### Results for crystals of three elements: density, formation energy and mean nearest-neighbour distance

The following 17 crystals of three elements are shown with density, formation energy and mean nearest-neighbour distance. The calculations used PBEsol and were run in VASP 6.6.1.

| crystal | density (g/cm³) | formation energy (eV/atom) | mean nearest-neighbour distance (Å) |
|---|---|---|---|
| Hf3CN2 (P2/m) | 13.70 | -1.71 | 2.25 |
| Hf2InN3 (Immm) | 11.98 | -1.08 | 2.26 |
| PtTeSe (P2_1/m) | 10.06 | -0.40 | 2.58 |
| TaNb4N5 (P-6m2) | 9.71 | -1.38 | 2.21 |
| MnNi6Pd (P4/mmm) | 9.56 | -0.01 | 2.48 |
| InBiO3 (Pnma) | 9.04 | -1.46 | 2.18 |
| CoPdSi2 (P4mm) | 7.38 | -0.54 | 2.33 |
| In2CdO4 (spinel) | 6.91 | -1.53 | 2.19 |
| HfSnSe4 (Imma) | 6.60 | -0.78 | 2.67 |
| Sn4TeSe3 (Cmmm) | 6.34 | -0.40 | 2.98 |
| Zn2SnO4 (Cmmm) | 6.33 | -1.57 | 1.96 |
| SrSnTe3 (P6_3/mmc) | 5.96 | -0.54 | 3.14 |
| TiNbB4 (Immm) | 5.82 | -0.98 | 1.97 |
| In6As5P (Pm) | 5.45 | -0.19 | 2.61 |
| Y3ScO6 (P3m1) | 5.35 | -3.60 | 2.20 |
| AlCuO2 (I-42d) | 4.69 | -1.94 | 1.85 |
| Ca4Li7Al (P2/m) | 1.28 | -0.05 | 3.09 |

Crystals with a larger mean nearest-neighbour distance mostly have a higher formation energy too. Compare SrSnTe3 and MnNi6Pd. The mean nearest-neighbour distance is larger for SrSnTe3 (3.14 Å) than for MnNi6Pd (2.48 Å). The formation energy is lower for SrSnTe3 (-0.54 eV/atom) than for MnNi6Pd (-0.01 eV/atom). Hf3CN2 and TiNbB4 likewise do not follow the tendency. With 2.25 Å, the mean nearest-neighbour distance of Hf3CN2 is larger than the 1.97 Å of TiNbB4. Its formation energy of -1.71 eV/atom is nonetheless lower than -0.98 eV/atom.